Below you'll find minimum direct gaps for 12 crystals that contain aluminium. These are calculated values. I used VASP with mBJ. The structures were relaxed first, with PBE. These calculations used them as they were. The mean atomic mass is not a result of the runs. It comes from the formula.

```
crystal,mean atomic mass (u),minimum direct gap (eV)
LiAlO2 (Cmmm),16,6.270
SrHfAl2O6 (Imm2),42,5.601
LuYAl2O6 (I-42m),41,5.359
Al3BN4 (Pm),18,5.259
Al2Ga3N5 (I-4m2),33,3.383
Ga3AlN4 (Cm),37,3.370
Lu2Al3N5 (Immm),50,2.978
YAl2Ga4InN8 (Cm),41,2.900
AlGaIn2S6 (Cm),52,2.277
Al2InAs2P (Imm2),58,1.933
AlInAs2 (P-4m2),73,1.344
AlIn3Sb4 (Amm2),107,0.429
```

If you sort by minimum direct gap, the mean atomic mass mostly drops as you go. A larger minimum direct gap tends to mean a lower mean atomic mass. The trend breaks for SrHfAl2O6 and Al2Ga3N5. Their minimum direct gaps are 5.601 eV and 3.383 eV, their mean atomic masses 42 u and 33 u. So SrHfAl2O6 has the larger minimum direct gap but a higher mean atomic mass. The 3 crystals that contain oxygen have a mean minimum direct gap of 5.743 eV. The others average 2.653 eV.